Films that contain chlorine, calculated surface energy and band gap

Calculated values (PBEsol, Quantum ESPRESSO) of the surface energy and band gap are listed for 14 films that contain chlorine.

| crystal | crystal structure | film | surface energy (J/m²) | band gap (eV) |
|---|---|---|---|---|
| Cs2SnCl6(110) | Fm-3m | 14.6 Å | 0.1 | 2.627 |
| K2PtCl6(110) | Fm-3m | 3.4 Å | 0.1 | 2.263 |
| RbK2Cl3(110) | I4/mmm | 12.7 Å | 0.1 | 4.910 |
| Al2Ga2P3Cl3(100) | C2 | 10.2 Å | 0.5 | 1.292 |
| Cu2AgCl3(100) | I-4m2 | 7.5 Å | 0.0 | 0.906 |
| Na3Li3I2Cl4(110) | P2/m | 6.9 Å | 0.2 | 4.065 |
| CsCl(001) | rock salt | 3.5 Å | 0.1 | 4.535 |
| Rb4HCl3(110) | P4/mmm | 9.7 Å | 0.1 | 2.915 |
| Ti2NCl(10-10) | P-3m1 | 10.5 Å | 0.7 | 0.000 |
| K2MoCl6(111) | Fm-3m | 22.5 Å | 0.1 | 0.000 |
| Li5BrCl4(010) | Immm | 10.3 Å | 0.2 | 4.922 |
| CsRbCl2(10-10) | P-3m1 | 16.0 Å | 0.2 | 4.520 |
| La2CCl(11-20) | R-3m | 7.6 Å | 1.0 | 0.000 |
| RbCl(001) | rock salt | 16.4 Å | 0.1 | 4.800 |

There is no clear relation between the band gap and the surface energy of these crystals. Average band gap of the 4 crystals that contain rubidium: 4.286 eV. Of the others: 2.061 eV.